# Table of band gaps: crystals of space group Cm

The table gives band gaps for 13 crystals of space group Cm, calculated with PBEsol+D3 in GPAW. Relaxation of the structures was done earlier, with PBEsol. Mean atomic masses come from the formulas, not from the calculations.

| crystal | mean atomic mass (u) | band gap (eV) |
|---|---|---|
| AuHgPbSb2 | 169.7 | 0.00 |
| AuHgPbAs2 | 150.9 | 0.00 |
| AuHgPbP2 | 133.3 | 0.00 |
| GaIn3Sb4 | 112.7 | 0.00 |
| AlGa3Bi2SbP | 100.9 | 0.00 |
| Ga2Sb2As3P | 79.8 | 0.00 |
| In4AsP3 | 78.4 | 0.29 |
| Ga5As3P2 | 63.5 | 0.99 |
| AlGa5P5N | 45.4 | 0.22 |
| AlGa5P3N3 | 42.5 | 0.16 |
| Al3InSn2O8 | 40.1 | 1.24 |
| AlGa5N6 | 38.3 | 2.33 |
| Mg2Al3InO8 | 26.6 | 2.98 |

The band gap averages 1.16 eV among the 6 crystals that contain aluminium and 0.18 eV among the rest. Where the band gap is larger, the mean atomic mass is mostly lower. An exception is In4AsP3. Its band gap, 0.29 eV, is larger than that of AlGa5P3N3, 0.16 eV, but its mean atomic mass, 78.4 u, is higher than the 42.5 u of AlGa5P3N3.

With PBEsol+D3, calculated band gaps usually come out smaller than measured.